**Calculated density, lattice parameter b and lattice parameter a of crystals of space group P1 that contain oxygen**

Calculated values of density, lattice parameter b and lattice parameter a are given below for 8 crystals of space group P1 that contain oxygen. All calculations used r2SCAN+D3(BJ)-ATM and were run in the unnamed plane-wave code.

\begin{tabular}{lrrr}
\hline
crystal & density (g/cm³) & b (Å) & a (Å) \\
\hline
SiO2 & 1.97 & 7.0674 & 4.90 \\
SiGeO4 & 2.60 & 7.1456 & 4.95 \\
GeO2 & 2.99 & 7.4119 & 5.14 \\
TiSi2GeN4O2 & 3.30 & 5.4489 & 5.02 \\
TaNbO5 & 6.58 & 7.1362 & 7.00 \\
Y2TaNbO8 & 6.79 & 5.1839 & 5.16 \\
Zr3HfO8 & 7.13 & 5.0784 & 5.05 \\
ZrHf3O8 & 9.38 & 5.0598 & 5.03 \\
\hline
\end{tabular}

A larger lattice parameter b tends to go with a lower density, although not in every case. Compare GeO2 with SiO2: lattice parameter b 7.4119 Å against 7.0674 Å, density 2.99 g/cm³ against 1.97 g/cm³. Here the larger lattice parameter b comes with a higher density, contrary to the tendency. A similar lattice parameter b does not guarantee a similar density. SiGeO4 (7.1456 Å) and TaNbO5 (7.1362 Å) have densities of 2.60 g/cm³ and 6.58 g/cm³ respectively.